In the table that follows, 10 point defects in crystals that contain silicon are listed together with their substitution energy and change in volume per atom. These values were not measured but calculated, with PBE in CP2K 2026.2.

```
crystal   crystal structure                      defect  substitution energy (eV)  change in volume (%)
Si2Ge5Sn               P3m1  Bi-doped, cell of 32 atoms                     0.900                 1.237
HfSiO4                F-43m  Ga-doped, cell of 24 atoms                     5.650                 4.525
Si3Ge5                 P3m1  As-doped, cell of 32 atoms                     0.345                 0.560
PdRuSi4                R-3m  Ge-doped, cell of 24 atoms                     0.390                 1.019
SiGe2Sn                P3m1  Al-doped, cell of 36 atoms                    -0.349                 0.274
SiGe                  P-6m2  Sb-doped, cell of 32 atoms                     0.770                 2.190
Si                  diamond  Sb-doped, cell of 32 atoms                     1.082                 1.524
W3Si5Ge                  Cm  Ga-doped, cell of 27 atoms                     0.408                 0.632
SrAl2Si2              P-3m1  In-doped, cell of 30 atoms                     1.095                 2.119
SrAlSi                P-6m2  Ga-doped, cell of 24 atoms                    -0.153                 1.122
```

Crystals with a larger change in volume per atom tended to have a higher substitution energy as well. This did not hold for Sb-doped SiGe and Sb-doped Si. The change in volume per atom of Sb-doped SiGe was larger (2.190 % against 1.524 %), while its substitution energy was lower (0.770 eV against 1.082 eV). The comparison of Ga-doped SrAlSi with Ga-doped W3Si5Ge gave one more exception. In spite of the larger change in volume per atom of Ga-doped SrAlSi, 1.122 % compared with 0.632 %, its substitution energy of -0.153 eV was lower than the 0.408 eV of Ga-doped W3Si5Ge. Of all the crystals listed, Ga-doped HfSiO4 had the highest substitution energy and Al-doped SiGe2Sn the lowest. Each defect was neutral, and its energy was taken relative to the pure elements with which atoms were exchanged.